The table lists the Young's modulus and elastic constant C12 of 13 crystals of two elements. The values were calculated with r2SCAN in VASP 6.6.1.

```
crystal,structure,Young's modulus (GPa),C12 (GPa)
VRu3,Cu3Au type,375.15,237
WC,rock salt,460.27,193
NbCo3,Cu3Au type,366.44,185
ZrCo2,cubic Laves,240.14,151
InC,rock salt,167.11,94
LuAg,CsCl type,88.26,67
MgTi,CsCl type,97.89,67
ReO3,ReO3 type,338.06,64
GaP,rock salt,103.19,56
SrHg2,P6/mmm,40.87,44
Si3Pb,P-4m2,110.64,25
Si2Sn,I-4m2,119.44,24
SrPb2,CdI2 type,40.83,24
```

Most crystals with a higher Young's modulus also show a higher elastic constant C12. Si2Sn and LuAg are an exception. Si2Sn has the higher Young's modulus (119.44 GPa against 88.26 GPa). Yet its elastic constant C12 is lower, at 24 GPa against 67 GPa. WC has the highest Young's modulus in the table (460.27 GPa). The lowest belongs to SrPb2 (40.83 GPa).